# Density and mean nearest-neighbour distance for a set of crystals of two elements

We consider here 13 crystals of two elements, whose density and mean nearest-neighbour distance were computed with MACE-MPA-0 in MACE and are listed in the table that follows. The column giving the mean atomic mass is derived from the formula, not from the calculations.

\begin{tabular}{lrrr}
\hline
crystal & density (g/cm³) & mean atomic mass (u) & mean nearest-neighbour distance (Å) \\
\hline
SrB2 (P6/mmm) & 4.35 & 36 & 2.24 \\
VB2 (P6\_3/mmc) & 4.79 & 24 & 1.90 \\
ZrO2 (Pca2\_1) & 5.77 & 41 & 2.10 \\
Li2Pt (P6\_3/mmc) & 8.45 & 70 & 2.51 \\
Al2Ir (P-62m) & 9.31 & 82 & 2.58 \\
CuPd2 (I4/mmm) & 10.63 & 92 & 2.64 \\
Cu2Pt (C2/m) & 13.35 & 107 & 2.58 \\
Ti2W3 (C2/m) & 13.39 & 129 & 2.73 \\
WGe (P2\_13) & 13.67 & 128 & 2.51 \\
AlW2 (Fmmm) & 14.14 & 132 & 2.66 \\
Co5Re3 (Pmm2) & 14.22 & 107 & 2.51 \\
Ta3Rh (Pm-3n) & 15.83 & 161 & 2.64 \\
HfRe2 (P6\_3/mmc) & 17.61 & 184 & 2.75 \\
\hline
\end{tabular}

A higher mean atomic mass tends to accompany a larger mean nearest-neighbour distance in this table. Compare WGe with CuPd2. With 128 u against 92 u, WGe has a higher mean atomic mass, yet its mean nearest-neighbour distance of 2.51 Å is smaller than the 2.64 Å of CuPd2. No crystal in the table exceeds HfRe2 in mean nearest-neighbour distance (2.75 Å), and none falls below VB2 (1.90 Å).